A table of formation energies for crystals that contain mercury

To get a feel for how such data can be read, we start from a table of 16 crystals that contain mercury. Their formation energies were calculated with PBE in GPAW. The mean atomic mass in the table is not a result of the calculations. It follows directly from the chemical formula.

| crystal | mean atomic mass (u) | formation energy (eV/atom) |
|---|---|---|
| Sc2In2CdHgC4 (P-4m2) | 68.1 | 0.787 |
| Zn2HgSeS2 (P3m1) | 79.1 | -0.552 |
| Mg5HgTe6 (P3m1) | 90.6 | -0.761 |
| TiHgSbN (P3m1) | 96.1 | 0.177 |
| Mn5HgTe6 (P3m1) | 103.4 | -0.050 |
| CdHgSeS (P222) | 106.0 | -0.423 |
| ZnHg2Se2S (Cm) | 109.4 | -0.386 |
| HgZnTe2 (P3m1) | 130.3 | -0.310 |
| Cd2HgTe3 (Imm2) | 134.7 | -0.373 |
| Ag2Hg (P-6m2) | 138.8 | 0.069 |
| HgPb2Se3 (Immm) | 142.0 | -0.383 |
| Hg5Te3Se2 (Imm2) | 154.4 | -0.213 |
| MgTiHg6 (P-6m2) | 159.5 | 0.018 |
| HgPbTe2 (R3m) | 165.7 | -0.188 |
| Hg2BiBr (R3m) | 172.5 | -0.161 |
| CaHg5 (F-43m) | 173.8 | -0.173 |

For these crystals, the formation energy varies without any clear link to the mean atomic mass. The mean formation energy is -0.454 eV/atom for the 3 crystals that contain sulfur and -0.120 eV/atom for the crystals that remain. If we sort the table by formation energy, Sc2In2CdHgC4 comes out on top with 0.787 eV/atom, and Mg5HgTe6 sits at the bottom with -0.761 eV/atom.